Mean nearest-neighbour distance, band gap and density computed for crystals of space group P-6m2

Values of mean nearest-neighbour distance, band gap and density for 8 crystals of space group P-6m2 follow. They were calculated with optB86b-vdW in VASP.

```
crystal,mean nearest-neighbour distance (Å),band gap (eV),density (g/cm³)
CuSiN2,1.78,0.00,4.58
AlBPN,1.83,0.83,2.22
GaBPN,1.85,0.88,3.31
CdSiN2,1.96,0.00,4.80
InBPN,1.98,0.47,4.11
In2Ni3Cu,2.51,0.00,8.20
NbFeTe2Se2,2.62,0.00,6.87
Y2Te2Se,2.93,0.57,4.82
```

The series AlBPN 0.83 eV, GaBPN 0.88 eV, InBPN 0.47 eV changes one element down a group without a steady change in the band gap. Where the band gap is larger, the density is mostly lower. Y2Te2Se is an exception: its band gap is larger than that of CuSiN2 (0.57 eV against 0.00 eV), yet its density is higher (4.82 g/cm³ against 4.58 g/cm³).